**Table of ionisation energy, band gap and electron affinity for films that contain sulfur**

Here I collect 7 films that contain sulfur and give their ionisation energy, band gap and electron affinity, each calculated with HSE06 using Quantum ESPRESSO 7.5. All structures come from an earlier relaxation with r2SCAN.

<table>
<tr><th>crystal</th><th>crystal structure</th><th>film</th><th>ionisation energy (eV)</th><th>band gap (eV)</th><th>electron affinity (eV)</th></tr>
<tr><td>MgNb2S4(001)</td><td>Pnnm</td><td>6.7 Å</td><td>4.4</td><td>0.554</td><td>3.9</td></tr>
<tr><td>ZrS2(100)</td><td>Pca2_1</td><td>12.8 Å</td><td>4.7</td><td>2.005</td><td>2.7</td></tr>
<tr><td>Zr2HfS6(10-10)</td><td>P-3m1</td><td>8.1 Å</td><td>7.1</td><td>2.032</td><td>5.1</td></tr>
<tr><td>LaCuSO(100)</td><td>P4/nmm</td><td>7.9 Å</td><td>4.6</td><td>2.755</td><td>1.8</td></tr>
<tr><td>Ba2S3(110)</td><td>I4_1md</td><td>8.3 Å</td><td>5.0</td><td>3.168</td><td>1.9</td></tr>
<tr><td>SrS(001)</td><td>rock salt</td><td>12.0 Å</td><td>5.2</td><td>3.546</td><td>1.6</td></tr>
<tr><td>NaHS(100)</td><td>P2_1/m</td><td>11.3 Å</td><td>5.7</td><td>4.007</td><td>1.6</td></tr>
</table>

As a tendency, the band gap falls as the electron affinity rises in this table. Compare Zr2HfS6(10-10) with MgNb2S4(001). Although Zr2HfS6(10-10) has the larger electron affinity, 5.1 eV against 3.9 eV, its band gap of 2.032 eV is larger than that of MgNb2S4(001), 0.554 eV.